Below you will find 15 titanium vacancies, each with its density of states near the Fermi level and defect formation energy. These numbers were calculated, not measured: the method is PBEsol, and the program is VASP.

<table>
<tr><th>crystal</th><th>crystal structure</th><th>defect</th><th>DOS within 0.4 eV of the Fermi level (states/eV per atom)</th><th>defect formation energy (eV)</th></tr>
<tr><td>Ti2SiGe</td><td>Pm</td><td>Ti vacancy (site 6 of 8), cell of 31 atoms</td><td>0.62</td><td>1.824</td></tr>
<tr><td>TiAl</td><td>WC type</td><td>Ti vacancy, cell of 35 atoms</td><td>1.03</td><td>1.857</td></tr>
<tr><td>Ti3PtSi4</td><td>Pm</td><td>Ti vacancy (site 2 of 3), cell of 31 atoms</td><td>0.56</td><td>1.891</td></tr>
<tr><td>Ti3MoSi4</td><td>Pmmm</td><td>Ti vacancy (site 3 of 3), −1.5% biaxial strain in the (010) plane, cell of 31 atoms</td><td>0.59</td><td>1.999</td></tr>
<tr><td>Ti2O</td><td>CdI2 type</td><td>Ti vacancy, cell of 26 atoms</td><td>0.59</td><td>2.924</td></tr>
<tr><td>HfTi2N3</td><td>I4/mmm</td><td>Ti vacancy, cell of 29 atoms</td><td>0.29</td><td>2.984</td></tr>
<tr><td>Ti3Co3Si2Ge</td><td>P-62m</td><td>Ti vacancy, cell of 26 atoms</td><td>0.74</td><td>3.177</td></tr>
<tr><td>ZrTi3Si3Ge</td><td>Pm</td><td>Ti vacancy (site 1 of 3), cell of 31 atoms</td><td>0.47</td><td>3.332</td></tr>
<tr><td>HfTi3Si4</td><td>Pm</td><td>Ti vacancy (site 3 of 3), cell of 31 atoms</td><td>0.45</td><td>3.473</td></tr>
<tr><td>HfTi3Be4Si4</td><td>P2/m</td><td>Ti vacancy (site 3 of 3), cell of 23 atoms</td><td>0.36</td><td>3.664</td></tr>
<tr><td>TiMoN2</td><td>P6_3/mmc</td><td>Ti vacancy, cell of 31 atoms</td><td>0.47</td><td>3.840</td></tr>
<tr><td>TiNbSi4</td><td>F222</td><td>Ti vacancy, cell of 35 atoms</td><td>0.31</td><td>4.112</td></tr>
<tr><td>Sc2TiAgN4</td><td>P-6m2</td><td>Ti vacancy, cell of 31 atoms</td><td>0.31</td><td>7.523</td></tr>
<tr><td>HfTiC2</td><td>P4/mmm</td><td>Ti vacancy, cell of 31 atoms</td><td>0.27</td><td>8.731</td></tr>
<tr><td>TiC</td><td>rock salt</td><td>Ti vacancy, cell of 31 atoms</td><td>0.25</td><td>9.079</td></tr>
</table>

Crystals with a higher density of states near the Fermi level mostly have a lower defect formation energy. Here is one case that does not fit: the density of states near the Fermi level is 0.47 states/eV per atom for the Ti vacancy in TiMoN2 and 0.29 states/eV per atom for the Ti vacancy in HfTi2N3, while the defect formation energy is 3.840 eV for the Ti vacancy in TiMoN2 and 2.984 eV for the Ti vacancy in HfTi2N3, so the Ti vacancy in TiMoN2 has the higher defect formation energy of the two. Averaged over the 4 crystals that contain hafnium, the density of states near the Fermi level is 0.34 states/eV per atom. Over all the others, it is 0.54 states/eV per atom.